On the lattice parameter a and elastic constant C13 of crystals of space group R3 that contain oxygen

For 12 crystals of space group R3 that contain oxygen, the lattice parameter a and elastic constant C13 were calculated with SevenNet-l3i5 using SevenNet 0.13.0, and the results are gathered in the following table.

```
crystal     a (Å)  C13 (GPa)
MgZnSi2O6  4.7928         74
LuAl3O6    5.0223         99
MgZnGe2O6  5.0262         79
ZrTiCo2O6  5.2630        105
ZnCuSn2O6  5.3703         92
Zn2WGeO6   5.3955         71
Y2ScAlO6   5.4332        101
GeSb2O6    5.4352         16
Sc2RuBiO6  5.5002        110
GaIn2BiO6  5.5724        103
LaLuYScO6  5.7012         57
CdBiO3     5.8875         63
```

- Of all the crystals listed, Sc2RuBiO6 shows the highest elastic constant C13 (110 GPa), while the lowest elastic constant C13 belongs to GeSb2O6 (16 GPa).
- The lattice parameter a offers little guidance as to the elastic constant C13 here, since the two show no clear connection across the table.
- For the 3 crystals that contain germanium, the elastic constant C13 averages 55 GPa, whereas for the remaining crystals it averages 89 GPa.
- Y2ScAlO6 and GeSb2O6 share almost the same lattice parameter a (5.4332 Å as against 5.4352 Å), and yet the elastic constant C13 of Y2ScAlO6, 101 GPa, stands clearly apart from the 16 GPa of GeSb2O6.